We calculated the volume per atom and maximum atomic spin moment of 8 crystals of space group I4/mmm with r2SCAN, using VASP, and list them in the table.

```json
[
  {"crystal": "GdRu2Pb2", "volume per atom (Å³)": 22.72, "max. spin moment of an atom (μB)": 6.84},
  {"crystal": "Sr3Mn2O7", "volume per atom (Å³)": 12.12, "max. spin moment of an atom (μB)": 2.74},
  {"crystal": "TiGa5Fe2", "volume per atom (Å³)": 14.13, "max. spin moment of an atom (μB)": 2.60},
  {"crystal": "AlFe2Mo", "volume per atom (Å³)": 12.94, "max. spin moment of an atom (μB)": 2.18},
  {"crystal": "Al3Co4", "volume per atom (Å³)": 12.09, "max. spin moment of an atom (μB)": 1.58},
  {"crystal": "Al2Ni5Pt", "volume per atom (Å³)": 11.71, "max. spin moment of an atom (μB)": 0.42},
  {"crystal": "Ti3Cu4", "volume per atom (Å³)": 13.76, "max. spin moment of an atom (μB)": 0.40},
  {"crystal": "CuF", "volume per atom (Å³)": 11.62, "max. spin moment of an atom (μB)": 0.07}
]
```

At 22.72 Å³, the volume per atom of GdRu2Pb2 is the largest in the table. At the other end stands CuF, whose volume per atom of 11.62 Å³ is the smallest. The maximum atomic spin moment and the volume per atom largely go together: a larger maximum atomic spin moment usually comes with a larger volume per atom. One exception is Sr3Mn2O7, which has a larger maximum atomic spin moment than Ti3Cu4 (2.74 μB against 0.40 μB) but a smaller volume per atom (12.12 Å³ against 13.76 Å³).